# Mean nearest-neighbour distance and surface energy across films that contain selenium

Below you'll find mean nearest-neighbour distance and surface energy for 10 films that contain selenium. These are calculated values. I used SevenNet with SevenNet-l3i5+D3(BJ).

```
crystal          crystal structure   film  mean nearest-neighbour distance (Å)  surface energy (J/m²)
InCuSe2(110)                 I-42d  4.2 Å                                 2.44                   0.47
MgZnSe2(11-20)                 R3m  8.2 Å                                 2.45                   0.61
Mg3Se2S(100)                 I-4m2  8.3 Å                                 2.47                   0.70
CaSe(110)                rock salt  4.2 Å                                 2.79                   0.88
LaCuSeO(100)                P4/nmm  8.0 Å                                 2.34                   1.00
Zn5TeSe2S2(100)              I-4m2  6.1 Å                                 2.37                   0.60
Mg2ZnHgSe4(010)                 Cm  6.3 Å                                 2.50                   0.51
Bi2SeO2(100)                I4/mmm  5.8 Å                                 2.41                   1.02
Cs2NbCuSe4(100)               Fddd  5.7 Å                                 2.68                   0.76
MgCdSeS(11-20)                 R3m  6.3 Å                                 2.45                   0.64
```

I see no clear link between mean nearest-neighbour distance and surface energy in this table. InCuSe2(110) has the lowest surface energy here, 0.47 J/m². At the other end is Bi2SeO2(100), with 1.02 J/m².